We computed the layer spacing, mean nearest-neighbour distance, interlayer binding energy and band gap of 12 sheets that contain gallium at the PBE+D3(BJ) level in GPAW, and the table gathers the values.

\begin{tabular}{lrrrrr}
\hline
crystal & form & layer spacing (Å) & mean nearest-neighbour distance (Å) & binding energy of the two layers (J/m²) & band gap (eV) \\
\hline
GaSbSe2S & parallel, Se over Se & 9.07 & 2.6256 & 0.36 & 0.50 \\
GaTlTeSe & parallel, Te over a hollow & 8.24 & 2.6572 & 0.34 & 0.00 \\
GaInTe2 & turned 180°, Te over In & 8.59 & 2.6909 & 0.30 & 0.83 \\
GaTe & turned 180°, Te over Ga & 8.37 & 2.5643 & 0.30 & 0.83 \\
GaSe & turned 180°, Se over a hollow & 7.92 & 2.4684 & 0.29 & 1.47 \\
GaInSeS & turned 180°, Se over In & 8.07 & 2.5079 & 0.29 & 1.28 \\
GaInS2 & parallel, S over In & 7.90 & 2.4465 & 0.29 & 1.48 \\
GaCBr & parallel, Br over Ga & 10.20 & 2.0751 & 0.29 & 0.00 \\
Ga2SeS & parallel, Se over Ga & 7.85 & 2.4193 & 0.28 & 1.68 \\
GaS & parallel, S over a hollow & 7.73 & 2.3562 & 0.28 & 2.08 \\
Ga2TeSe & parallel, Te over Se & 8.86 & 2.5178 & 0.19 & 0.92 \\
GaInTeSe & turned 180°, Te over Se & 9.10 & 2.6423 & 0.19 & 1.19 \\
\hline
\end{tabular}

Crystals with a larger layer spacing mostly show a smaller band gap, although not every pair need follow this. GaInTeSe and GaTlTeSe run against this pattern. GaInTeSe has the larger layer spacing (9.10 Å vs. 8.24 Å), and still its band gap, 1.19 eV, is larger than the 0.00 eV found for GaTlTeSe. Averaged over the 5 crystals that contain sulfur, the layer spacing is 8.12 Å. For the remaining crystals it is 8.75 Å. The layer spacing ranges from 7.73 Å for GaS to 10.20 Å for GaCBr.